Calculated band gaps, crystals that contain mercury

For 16 crystals that contain mercury I ran PBE0@PBE calculations in GPAW. The table gives the resulting band gaps. I relaxed all crystal structures with PBEsol before these calculations. The mean atomic mass column comes straight from the formula.

```
crystal             mean atomic mass (u)  band gap (eV)
Mg2ZnHgS4 (Cm)                      55.4            3.4
K2HgCl2F2 (I4/mmm)                  55.4            3.8
K4HgAsP (R3m)                       66.1            2.2
BaHgF4 (R-3m)                       69.0            5.1
Cs2HgF4 (I4/mmm)                    77.5            4.6
Mg2ZnHgSe4 (Cm)                     78.8            2.6
ZnHgS2 (P-4m2)                      82.5            2.3
ZnCdHg2S4 (Pm)                      88.4            2.0
Cd2HgSeS2 (I-4m2)                   94.8            1.8
Mg2ZnHgTe4 (Cm)                    103.1            2.4
MgZnHgTe3 (C222_1)                 112.2            2.3
Mg2ZnHg2Te5 (Cm)                   115.3            2.1
Cd5HgTe5S (Cm)                     119.4            1.8
ZnCd2HgTe4 (P-4m2)                 125.1            1.9
Cd4HgTe5 (I-4)                     128.8            1.8
ZnHg2Te3 (C2)                      141.6            1.4
```

Where the mean atomic mass is higher, the band gap is mostly smaller. Compare Mg2ZnHgSe4 and K4HgAsP. The mean atomic mass of Mg2ZnHgSe4 is higher (78.8 u against 66.1 u), but its band gap, 2.6 eV, is larger than that of K4HgAsP, 2.2 eV.